Crystals of space group R-3m that contain sulfur: maximum zone-centre phonon frequency without LO shift and Poisson's ratio

Calculations with MACE-MPA-0 in MACE gave the maximum zone-centre phonon frequency without LO shift and Poisson's ratio of 9 crystals of space group R-3m that contain sulfur. The table shows the results.

| crystal | max. phonon at Γ, no LO shift (cm⁻¹) | Poisson's ratio |
|---|---|---|
| Pb2SeS | 179.16 | 0.290 |
| Sn2SeS | 180.60 | 0.330 |
| Ge2SeS | 194.96 | 0.286 |
| NaSbS2 | 234.68 | 0.258 |
| LiMnS2 | 284.37 | 0.213 |
| CsPt2S3 | 324.74 | 0.300 |
| Mg6ZnS7 | 396.95 | 0.248 |
| GaCuS2 | 432.31 | 0.371 |
| Sn2SO3 | 488.68 | 0.275 |

The Poisson's ratio and the maximum zone-centre phonon frequency without LO shift show no clear relation in this table. The series Ge2SeS 0.286, Sn2SeS 0.330, Pb2SeS 0.290 changes one element down a group. Its Poisson's ratio follows no single direction. The lowest Poisson's ratio belongs to LiMnS2 (0.213). The highest belongs to GaCuS2 (0.371).